We calculated density, bulk modulus, transverse speed of sound and Young's modulus for 7 crystals of space group C2/m with PET-OMAD-S in UPET, and the results are collected in the table below.

```
crystal     density (g/cm³)  bulk modulus (GPa)  transverse speed of sound (km/s)  Young's modulus (GPa)
Ta2NbW2C5            13.701                 314                               3.1                  348.6
WMoSi4                8.143                 208                               4.5                  389.0
Sc5In2N7              5.674                 191                               4.6                  302.3
YScIn2N4              6.901                 173                               3.6                  230.9
Y6ScGaN8              5.927                 167                               4.1                  249.0
Ti5Se2S2              5.108                  70                               2.9                  106.5
Li4AlAgSn2            4.374                  35                               2.0                   44.7
```

The highest transverse speed of sound in the table belongs to Sc5In2N7, at 4.6 km/s, and the lowest to Li4AlAgSn2, at 2.0 km/s. Sorting by Young's modulus mostly sorts by transverse speed of sound as well: crystals with a higher Young's modulus generally show a higher transverse speed of sound. Ta2NbW2C5 goes against this: its Young's modulus is higher than that of Y6ScGaN8 (348.6 GPa against 249.0 GPa), yet its transverse speed of sound is lower (3.1 km/s against 4.1 km/s). If we split the table, the 3 crystals that contain scandium come to 4.1 km/s on average for transverse speed of sound, and the remaining ones to 3.1 km/s.